For 12 crystals of space group P3m1 we calculated the elastic constant C11, Young's modulus and transverse speed of sound with r2SCAN, running GPAW, and the results are summarised below. Bear in mind that some of these crystals exist only on paper, and calculations of this kind do not tell us which can be made.

| crystal | C11 (GPa) | Young's modulus (GPa) | transverse speed of sound (km/s) |
|---|---|---|---|
| SiC | 512.02 | 425.87 | 7.654 |
| TiSiC2 | 357.51 | 233.58 | 5.040 |
| Ga3As2P | 153.85 | 123.63 | 3.195 |
| SrGaGeH | 143.15 | 101.92 | 2.945 |
| AlIn2As3 | 114.20 | 85.26 | 2.576 |
| Al2BiAs | 104.22 | 81.50 | 2.506 |
| Zn2CdSe3 | 94.39 | 62.29 | 2.083 |
| ZnCdSe2 | 81.69 | 54.46 | 1.933 |
| Zn2CdTe3 | 76.46 | 53.78 | 1.903 |
| MgCdHgSe3 | 76.00 | 41.17 | 1.639 |
| MgCdHgTe3 | 62.72 | 37.24 | 1.555 |
| NaLi5Bi2 | 59.81 | 45.43 | 2.102 |

On the whole, the Young's modulus is higher where the transverse speed of sound is higher. Compare NaLi5Bi2 and ZnCdSe2: 2.102 km/s against 1.933 km/s for the transverse speed of sound, but 45.43 GPa against 54.46 GPa for the Young's modulus, so the Young's modulus of NaLi5Bi2 is lower despite its higher transverse speed of sound. The highest transverse speed of sound belongs to SiC (7.654 km/s), the lowest transverse speed of sound to MgCdHgTe3 (1.555 km/s). The mean transverse speed of sound is 1.823 km/s for the 5 crystals that contain cadmium and 3.717 km/s for the others.